Effective hole mass and effective electron mass of sheets that contain selenium

Shown below are 8 sheets that contain selenium with their effective hole mass and effective electron mass. All values were calculated with rVV10 using the unnamed plane-wave code.

| crystal | form | hole mass (mₑ) | electron mass (mₑ) |
|---|---|---|---|
| SnSb2Te2Se2 | single layer | 0.333 | 0.1 |
| Ga4Se3S | 2 layers | 1.965 | 0.1 |
| GeSe | 4 layers | 0.320 | 0.2 |
| Al2Se5 | 2 layers | 0.696 | 0.3 |
| HfIn2Se3 | 2 layers | 0.496 | 0.5 |
| Mo2SeS3 | 2 layers | 1.182 | 0.5 |
| ScSiSe3 | 2 layers | 0.308 | 0.6 |
| MoSe2 | 4 layers | 0.954 | 0.7 |

The largest effective hole mass in the table belongs to Ga4Se3S (1.965 mₑ), the smallest to ScSiSe3 (0.308 mₑ). There is no obvious connection here between the effective hole mass and the effective electron mass.